Below are the formation energy and volume per atom of 15 crystals that contain aluminium. They come from PBEsol calculations in VASP. The mean atomic mass is not a calculated result. It follows from the formula.

```
crystal      structure  formation energy (eV/atom)  volume per atom (Å³)  mean atomic mass (u)
YAlIn2O6            R3                       -2.47                 12.00                    44
BaHfAl2O6        I-42m                       -3.02                 10.69                    47
Al3GaAsP3         Pmm2                       -0.49                 20.97                    40
Al3Ga2In2P7      I-4m2                       -0.41                 21.65                    48
AlCo6Cu         P4/mmm                       -0.01                 10.83                    56
AlGa2In3As6       P3m1                       -0.25                 25.47                    80
TiTa2Al9          Fmmm                       -0.36                 15.59                    54
AlGaBN3           P3m1                       -0.85                  9.26                    25
AlIn3S4             Cc                       -0.61                 22.42                    62
Al2GaPt2          P3m1                       -0.87                 15.94                   103
Y2ScAlN4          P2/m                       -1.63                 12.08                    38
Al6NiCu2Ru3       Cmmm                       -0.58                 12.89                    54
AlIn4Sb2As3        R3m                       -0.14                 29.70                    95
ZrAlNi           P-62m                       -0.67                 15.58                    59
AlGaCu2O4         Imm2                       -1.77                 10.44                    36
```

The volume per atom ranges from 9.26 Å³ for AlGaBN3 to 29.70 Å³ for AlIn4Sb2As3. Mean atomic mass and volume per atom mostly rise together. A higher mean atomic mass usually comes with a larger volume per atom. An exception is AlCo6Cu. Its mean atomic mass of 56 u is higher than the 40 u of Al3GaAsP3. Its volume per atom of 10.83 Å³ is smaller than the 20.97 Å³ of Al3GaAsP3. For the 3 crystals that contain arsenic, the volume per atom averages 25.38 Å³. The remaining crystals average 14.11 Å³.